## Crystals that contain aluminium: volume per atom and density of states near the Fermi level

In this section I turn to 17 crystals that contain aluminium. Their volume per atom and density of states near the Fermi level, as listed below, come from calculations with PBEsol that I carried out in VASP 6.6.1.

```json
[
  {"crystal": "AlB4P5 (R3m)", "volume per atom (Å³)": 13.028, "DOS within 0.2 eV of the Fermi level (states/eV per atom)": 0.1},
  {"crystal": "Al3CuIr (P3m1)", "volume per atom (Å³)": 15.195, "DOS within 0.2 eV of the Fermi level (states/eV per atom)": 0.2},
  {"crystal": "Hf2AlB2 (Cmmm)", "volume per atom (Å³)": 12.948, "DOS within 0.2 eV of the Fermi level (states/eV per atom)": 0.3},
  {"crystal": "Al5CuRh2 (Pm)", "volume per atom (Å³)": 13.963, "DOS within 0.2 eV of the Fermi level (states/eV per atom)": 0.3},
  {"crystal": "Al4AsP3 (R-3m)", "volume per atom (Å³)": 16.502, "DOS within 0.2 eV of the Fermi level (states/eV per atom)": 0.3},
  {"crystal": "Al4P2TeSe (Fmm2)", "volume per atom (Å³)": 20.806, "DOS within 0.2 eV of the Fermi level (states/eV per atom)": 0.3},
  {"crystal": "Al4Ag (R-3m)", "volume per atom (Å³)": 16.227, "DOS within 0.2 eV of the Fermi level (states/eV per atom)": 0.3},
  {"crystal": "Ti4AlGaC2 (P-6m2)", "volume per atom (Å³)": 13.494, "DOS within 0.2 eV of the Fermi level (states/eV per atom)": 0.3},
  {"crystal": "Al2NiCu (Imm2)", "volume per atom (Å³)": 12.694, "DOS within 0.2 eV of the Fermi level (states/eV per atom)": 0.4},
  {"crystal": "Al5In2 (I4/mmm)", "volume per atom (Å³)": 19.033, "DOS within 0.2 eV of the Fermi level (states/eV per atom)": 0.4},
  {"crystal": "Al5Cu (Amm2)", "volume per atom (Å³)": 15.301, "DOS within 0.2 eV of the Fermi level (states/eV per atom)": 0.4},
  {"crystal": "Ti3Al3C4 (P3m1)", "volume per atom (Å³)": 12.123, "DOS within 0.2 eV of the Fermi level (states/eV per atom)": 0.5},
  {"crystal": "Zr2AlRh4Pb (R-3m)", "volume per atom (Å³)": 16.494, "DOS within 0.2 eV of the Fermi level (states/eV per atom)": 0.6},
  {"crystal": "SrMg2Al (P4/mmm)", "volume per atom (Å³)": 26.420, "DOS within 0.2 eV of the Fermi level (states/eV per atom)": 0.6},
  {"crystal": "AlCo5Si4 (P4/mmm)", "volume per atom (Å³)": 10.612, "DOS within 0.2 eV of the Fermi level (states/eV per atom)": 0.8},
  {"crystal": "AlRu5 (P-62m)", "volume per atom (Å³)": 13.444, "DOS within 0.2 eV of the Fermi level (states/eV per atom)": 1.2},
  {"crystal": "TiNbAlRu (F-43m)", "volume per atom (Å³)": 15.449, "DOS within 0.2 eV of the Fermi level (states/eV per atom)": 1.3}
]
```

Between volume per atom and density of states near the Fermi level the table shows no evident connection. Although the volume per atom of Al5Cu (15.301 Å³) is close to that of TiNbAlRu (15.449 Å³), their densities of states near the Fermi level differ markedly, at 0.4 states/eV per atom and 1.3 states/eV per atom. The volume per atom ranges from 10.612 Å³ for AlCo5Si4 to 26.420 Å³ for SrMg2Al.